Electron affinity, band gap and ionisation energy for films that contain magnesium: calculated values

Listed below are 8 films that contain magnesium with their electron affinity, band gap and ionisation energy. All values were calculated with PBE+D3(BJ) in VASP. Before these calculations, the structures were relaxed with PBE.

```
crystal         crystal structure                    film  electron affinity (eV)  band gap (eV)  ionisation energy (eV)
SrMgF4(010)                Cmc2_1                  22.1 Å                     1.6            6.3                    7.93
MgCdS2(11-20)                P3m1                   6.2 Å                     3.6            2.6                    6.20
MgSiO3(001)                  C2/m                  11.1 Å                     3.5            2.6                    6.07
MgO(110)                rock salt                  16.5 Å                     2.6            2.1                    4.66
MgCdSe2(11-20)               P3m1                   8.6 Å                     4.0            2.1                    6.07
MgZn2O3(11-20)               P3m1                   4.9 Å                     3.7            1.9                    5.65
MgZnO2(11-20)                R-3m                   7.6 Å                     3.9            0.8                    4.71
BaMgAg2O4(001)                  –  9 Å, Mg at the surface                     4.5            0.6                    5.09
```

The ionisation energy is highest for SrMgF4(010) (7.93 eV) and lowest for MgO(110) (4.66 eV). Where the ionisation energy is higher, the band gap is mostly larger too. Against this tendency, BaMgAg2O4(001) has a higher ionisation energy than MgO(110) (5.09 eV against 4.66 eV) and still a smaller band gap (0.6 eV against 2.1 eV). The 5 crystals that contain oxygen have a mean ionisation energy of 5.24 eV, and the others one of 6.73 eV.